The table below lists the bulk modulus, minimum optical phonon frequency and mean nearest-neighbour distance of 8 crystals that contain tantalum, as calculated with PBE in VASP 6.6.1.

| crystal | structure | bulk modulus (GPa) | min. optical phonon at Γ (cm⁻¹) | mean nearest-neighbour distance (Å) |
|---|---|---|---|---|
| TaSi3C4 | P3m1 | 205.2 | 87 | 1.93 |
| YTaO4 | Cmmm | 171.9 | -128 | 2.04 |
| TaSbO4 | Cmmm | 150.0 | -188 | 2.05 |
| Ta2NbCN2 | Amm2 | 292.3 | 163 | 2.12 |
| TaMoN | R3m | 282.0 | 97 | 2.16 |
| TaNbN2 | Amm2 | 330.7 | 167 | 2.21 |
| TaAlN | P4/nmm | 149.4 | 86 | 2.32 |
| TaNbP2 | Cm | 196.2 | 131 | 2.50 |

Of all the crystals listed, TaNbN2 has the highest minimum optical phonon frequency (167 cm⁻¹) and TaSbO4 the lowest (-188 cm⁻¹). There is a tendency for minimum optical phonon frequency and bulk modulus to go together: a higher minimum optical phonon frequency generally comes with a higher bulk modulus. The tendency has exceptions. One is TaAlN, which has a higher minimum optical phonon frequency than YTaO4 (86 cm⁻¹ against -128 cm⁻¹) but a bulk modulus of 149.4 GPa, lower than the 171.9 GPa of YTaO4. Among the crystals listed, 3 contain niobium. Their minimum optical phonon frequency averages 154 cm⁻¹, compared with -9 cm⁻¹ for the others. Readers should take any negative value among these phonon frequencies to be an imaginary frequency. Its presence means that this form of the structure is not stable.